### Point defects in crystals that contain germanium: distance to the site's neighbours and density of states near the Fermi level

I calculated the distance to the site's neighbours and density of states near the Fermi level of 8 point defects in crystals that contain germanium with PBEsol, using VASP, and collected the results in the following table.

```
crystal     crystal structure                                             defect  mean distance to neighbours (Å)  DOS within 0.4 eV of the Fermi level (states/eV per atom)
Si2GeC                 P6_3mc                                           6.25% Ga                            2.142                                                       0.17
SiGe2C                   P3m1                         Sb-doped, cell of 36 atoms                            2.452                                                       0.19
PdPtSiGe                   Pm                                             25% Ga                            2.658                                                       0.25
Ni4Si3Ge                   Pm                                           8.33% Zn                            2.508                                                       0.28
TiTaSi2Ge2                 C2                                             25% In                            2.833                                                       0.30
NiPd2IrGe2             P4/nmm                                             25% In                            2.661                                                       0.35
NbMoGe4                Pmc2_1                                           12.5% Sn                            2.903                                                       0.40
GeSb2Te4                 R-3m  6.25% I, +1.5% biaxial strain in the (0001) plane                            3.248                                                       0.44
```

The highest density of states near the Fermi level in the table was found for GeSb2Te4 with 6.25% I, at 0.44 states/eV per atom, while the lowest density of states near the Fermi level was that of Si2GeC with 6.25% Ga, at 0.17 states/eV per atom. Crystals with a higher density of states near the Fermi level tended to have a larger distance to the site's neighbours as well.

Ni4Si3Ge with 8.33% Zn and PdPtSiGe with 25% Ga went against this. With 0.28 states/eV per atom, Ni4Si3Ge with 8.33% Zn had a higher density of states near the Fermi level than PdPtSiGe with 25% Ga, which had 0.25 states/eV per atom. Even so, the distance to the site's neighbours of Ni4Si3Ge with 8.33% Zn, 2.508 Å, was smaller than that of PdPtSiGe with 25% Ga, 2.658 Å. The 5 crystals that contain silicon had a mean density of states near the Fermi level of 0.24 states/eV per atom, while the mean for the remaining crystals was 0.40 states/eV per atom.